I used Quantum ESPRESSO 7.5 with PBEsol to calculate the volume per atom, transverse speed of sound and shear modulus of 10 crystals of three elements. The table collects the results.

```
crystal,structure,volume per atom (Å³),transverse speed of sound (km/s),shear modulus (GPa)
KRhO2,R-3m,12.3,3.5,73.2
CaTaO3,cubic perovskite,12.6,2.9,60.8
Hf4C3N,Pm-3m,12.0,4.0,206.4
Ti2NbB6,R-3m,8.6,6.8,253.9
Na2IBr,P4/mmm,29.8,1.7,10.2
Sc2SeN,P4/mmm,15.5,4.2,88.2
Sc3GaPb,Pm-3m,24.9,2.6,37.5
CdCoO2,P4/mmm,11.3,2.3,37.9
BaSrAl8,Cmmm,22.3,2.9,28.1
Al4AsP3,R3m,21.0,4.0,44.3
```

Of the crystals listed, Na2IBr has the largest volume per atom (29.8 Å³) and Ti2NbB6 the smallest volume per atom (8.6 Å³). Crystals with a larger volume per atom mostly have a lower shear modulus.

The tendency does not hold for Sc2SeN and CdCoO2. The volume per atom of Sc2SeN is larger (15.5 Å³ against 11.3 Å³), but its shear modulus (88.2 GPa) is higher than that of CdCoO2 (37.9 GPa). Separating out the 3 crystals that contain oxygen gives a mean volume per atom of 12.1 Å³ for them and 19.2 Å³ for the rest.